## Worked example: shear modulus, volume per atom and elastic constant C12 of crystals of space group R3

The table below lists the shear modulus, volume per atom and elastic constant C12 of 19 crystals of space group R3, all calculated with PET-OMAD-S in UPET.

```
crystal	shear modulus (GPa)	volume per atom (Å³)	C12 (GPa)
Zn2GePbO6	67.2	10.98	143.0
TaSi5C6	127.0	10.99	130.1
Mg6TeSe5	12.0	27.24	37.6
Na2HfMoO6	62.3	11.95	75.0
Zn2WGeO6	42.9	11.86	88.3
Co3NiSi4	109.5	10.65	145.5
Mg2HfGeSe6	22.7	22.98	50.1
AlGa7Sb2As6	32.4	22.10	33.0
MgZnGe2O6	78.8	9.86	144.7
Ga7Sb3P4	37.2	23.23	39.1
Co3PdSi4	90.0	11.33	150.1
Co3PtSi4	82.6	11.44	167.1
Al2Ga3InN6	94.9	11.67	122.5
Ni4Si3Ge	35.3	11.55	136.4
Ge3Sn3N8	51.9	13.08	81.4
Si13Ge	49.8	20.20	53.9
Li7NbO6	59.8	9.15	54.8
Ta3MoSe6	62.1	19.49	82.6
Li7SbO6	60.3	9.25	50.5
```

The elastic constant C12 ranges from 33.0 GPa for AlGa7Sb2As6 up to 167.1 GPa for Co3PtSi4. The elastic constant C12 and the shear modulus tend to rise together: where the elastic constant C12 is higher, the shear modulus is usually higher too. One exception is Ni4Si3Ge compared with Na2HfMoO6. Its elastic constant C12 of 136.4 GPa exceeds the 75.0 GPa of Na2HfMoO6, while its shear modulus of 35.3 GPa is lower than the 62.3 GPa of Na2HfMoO6. Whether every crystal in the list can be made is not something these calculations reveal, and some of them exist only on paper.